**Comparing work function, maximum atomic spin moment and density of states near the Fermi level across films with (100) faces that contain palladium**

The table gives calculated values for 10 films with (100) faces that contain palladium. It shows the work function, maximum atomic spin moment and density of states near the Fermi level. We used LDA in SIESTA 5.4.2 for all of them. The crystal structures were relaxed with PBEsol before these calculations.

```json
[
  {"crystal": "Ni3Pd(100)", "crystal structure": "Pmmn", "film": "4.1 Å", "work function (eV)": 5.36, "max. spin moment of an atom (μB)": 0.728, "DOS within 0.2 eV of the Fermi level (states/eV per atom)": 1.9},
  {"crystal": "NiPd(100)", "crystal structure": "C2/m", "film": "8.5 Å", "work function (eV)": 5.36, "max. spin moment of an atom (μB)": 0.836, "DOS within 0.2 eV of the Fermi level (states/eV per atom)": 1.7},
  {"crystal": "Co4Pd2Pt(100)", "crystal structure": "–", "film": "10 Å, Pt at the surface", "work function (eV)": 5.26, "max. spin moment of an atom (μB)": 1.864, "DOS within 0.2 eV of the Fermi level (states/eV per atom)": 1.1},
  {"crystal": "Co4Pd2Ir(100)", "crystal structure": "–", "film": "10 Å, Ir at the surface", "work function (eV)": 5.08, "max. spin moment of an atom (μB)": 1.801, "DOS within 0.2 eV of the Fermi level (states/eV per atom)": 1.2},
  {"crystal": "FeCo2Pd2(100)", "crystal structure": "C2/m", "film": "10.9 Å", "work function (eV)": 4.97, "max. spin moment of an atom (μB)": 2.893, "DOS within 0.2 eV of the Fermi level (states/eV per atom)": 1.1},
  {"crystal": "Co4Pd3(100)", "crystal structure": "–", "film": "10 Å, Pd at the surface", "work function (eV)": 4.83, "max. spin moment of an atom (μB)": 1.856, "DOS within 0.2 eV of the Fermi level (states/eV per atom)": 1.1},
  {"crystal": "Ni5Pd2(100)", "crystal structure": "C2/m", "film": "8.0 Å", "work function (eV)": 4.75, "max. spin moment of an atom (μB)": 0.818, "DOS within 0.2 eV of the Fermi level (states/eV per atom)": 1.8},
  {"crystal": "CoPd(100)", "crystal structure": "Pmmn", "film": "9.2 Å", "work function (eV)": 4.54, "max. spin moment of an atom (μB)": 2.042, "DOS within 0.2 eV of the Fermi level (states/eV per atom)": 1.1},
  {"crystal": "Co3Pd(100)", "crystal structure": "Imm2", "film": "5.1 Å", "work function (eV)": 4.49, "max. spin moment of an atom (μB)": 1.913, "DOS within 0.2 eV of the Fermi level (states/eV per atom)": 1.3},
  {"crystal": "Co4NiPd2(100)", "crystal structure": "–", "film": "10 Å, Ni at the surface", "work function (eV)": 4.37, "max. spin moment of an atom (μB)": 1.746, "DOS within 0.2 eV of the Fermi level (states/eV per atom)": 1.2}
]
```

Taking only the 7 crystals that contain cobalt, the mean density of states near the Fermi level is 1.2 states/eV per atom. Taking all the others, it is 1.8 states/eV per atom. There is a trend in the table. Crystals with a higher density of states near the Fermi level tend to have a smaller maximum atomic spin moment. Co3Pd(100) does not fit the trend when compared with Co4Pd3(100). It has the higher density of states near the Fermi level of the two (1.3 states/eV per atom and 1.1 states/eV per atom). However, its maximum atomic spin moment is larger (1.913 μB and 1.856 μB).